### Point defects in crystals that contain molybdenum: maximum atomic spin moment and maximum gap near the Fermi level

This table covers 7 point defects in crystals that contain molybdenum. For each, it gives the maximum atomic spin moment and maximum gap near the Fermi level. We calculated them with PBE in SIESTA. The crystal structures had been relaxed with PBEsol before these calculations.

| crystal | crystal structure | defect | max. spin moment of an atom (μB) | max. gap near the Fermi level (eV) |
|---|---|---|---|---|
| MoPbO4 | I4_1/a | O vacancy, cell of 23 atoms | 1.35 | 1.65 |
| Mo2TeSeS2 | – | 8.33% Fe, sheet | 1.25 | 0.36 |
| MoS2 | – | Fe-doped, sheet, cell of 36 atoms | 1.18 | 0.68 |
| W3MoO12 | P4 | H interstitial, cell of 33 atoms | 0.71 | 0.70 |
| CdMoSiO6 | P312 | O vacancy, cell of 26 atoms | 0.70 | 1.94 |
| Ba3TiMoO8 | R3m | Ba vacancy (6-fold site), cell of 25 atoms | 0.62 | 2.71 |
| WMoO6 | P4mm | O vacancy (next to 1 W), cell of 31 atoms | 0.00 | 0.29 |

Knowing the maximum gap near the Fermi level of a crystal here says little about its maximum atomic spin moment. Of all crystals here, the Ba vacancy in Ba3TiMoO8 has the largest maximum gap near the Fermi level, with 2.71 eV. At the other end is the O vacancy in WMoO6, with 0.29 eV.